**Band gap on the k-point mesh and net spin moment per atom across crystals of space group C2/m**

The table below collects the band gap on the k-point mesh and net spin moment per atom for 10 crystals of space group C2/m, computed with PBE+U in VASP 6.6.1. Zero stands for any gap under 0.1 eV.

```
crystal,gap on the k-point mesh (eV),net moment per atom (μB)
V4Co2O13,0.0,0.000
Li3Ni4CuO8,0.0,0.500
Cs2ZrFe3F12,3.2,0.222
Cs2TiFe3F12,1.2,0.222
Hf2MnAg2F14,0.0,0.252
NaTlCo2O4,0.0,0.748
EuZn4Be4Al4,0.0,0.000
FeCo3Ge2O8,1.4,0.071
Li3VGa3O8,1.9,0.067
RbNa7Fe2O6,1.1,0.500
```

Sorting these crystals by net spin moment per atom tells us nothing clear about their band gap on the k-point mesh.